We calculate the density, mean nearest-neighbour distance and formation energy of 11 crystals that contain tin with PBEsol, running VASP 6.6.1, and collect the results in this table. The mean atomic mass column needs only the formula of each crystal, not a calculation.

```
crystal              density (g/cm³)  mean nearest-neighbour distance (Å)  formation energy (eV/atom)  mean atomic mass (u)
InAg3Au3Sn (P3m1)              13.19                                2.910                       -0.09                143.51
Ta3SnTe6 (P6_3/mcm)             8.36                                2.807                       -0.30                142.72
Rb2GeSnI6 (P4/mmm)              4.33                                3.191                       -0.99                112.37
GeSnTe2 (C2)                    6.48                                2.921                       -0.18                111.63
Ni4AgPdSn2 (R3m)               10.13                                2.608                       -0.09                 85.81
Ni4CuAgSn2 (R-3m)               9.91                                2.533                       -0.14                 80.45
Ge5Sn2C (R3m)                   5.68                                2.348                        0.31                 76.57
Mg3SnTe2Se2 (Pmmm)              5.07                                2.859                       -0.80                 75.60
CdSnS2 (I4/mcm)                 4.41                                2.631                       -0.04                 73.81
HfSn3S8 (Pmmm)                  4.91                                2.428                       -0.42                 65.92
ZrHf2SnO8 (Pmm2)                8.68                                2.050                       -3.11                 57.91
```

Rb2GeSnI6 has the largest mean nearest-neighbour distance in the table, at 3.191 Å, and ZrHf2SnO8 has the smallest, at 2.050 Å. The data show a tendency for the mean atomic mass to follow the mean nearest-neighbour distance, so crystals with a larger mean nearest-neighbour distance mostly show a higher mean atomic mass. Compare Mg3SnTe2Se2 with Ni4AgPdSn2: Mg3SnTe2Se2 has a larger mean nearest-neighbour distance (2.859 Å against 2.608 Å), and still its mean atomic mass is lower (75.60 u against 85.81 u).

These results describe crystals that may or may not be made in practice, and some of them exist only on paper.